# Calculated density and volume per atom of crystals that contain carbon

We calculated the density and volume per atom of 11 crystals that contain carbon with WC, using SIESTA. The results are given in the table. Unlike the other columns, the mean atomic mass comes from the formula, not from the calculations.

```
crystal    structure  density (g/cm³)  volume per atom (Å³)  mean atomic mass (u)
Ta2InC      P6_3/mmc            13.16                  15.4                 122.2
Hf2TaC3       I4/mmm            13.44                  11.8                  95.7
Ta2NbAsC2         Pm            10.74                  14.3                  92.3
TiTa5C6         Cmmm            13.06                  10.9                  85.4
Ge2Sn5C3        P3m1             6.22                  20.7                  77.5
HfSiC2        P6_3mc             7.27                  13.2                  57.6
Si5Sn2C         Cmm2             3.94                  20.5                  48.7
YC2           I4/mmm             4.63                  13.5                  37.6
SiGeC           P3m1             4.47                  14.0                  37.6
Si3C            Pmma             2.61                  15.3                  24.1
CaC2          I4/mmm             2.28                  15.6                  21.4
```

Of all entries, Hf2TaC3 has the highest density (13.44 g/cm³). CaC2 has the lowest (2.28 g/cm³). Where the mean atomic mass is higher, the density is usually higher too. The tendency does not hold for Si5Sn2C and YC2. Although the mean atomic mass of Si5Sn2C is higher (48.7 u against 37.6 u), its density is lower (3.94 g/cm³ against 4.63 g/cm³). Density is the mean atomic mass divided by the volume per atom. For Si5Sn2C, the volume per atom of 20.5 Å³ is above the 13.5 Å³ of YC2. This more than offsets its heavier atoms, so Si5Sn2C is the less dense crystal.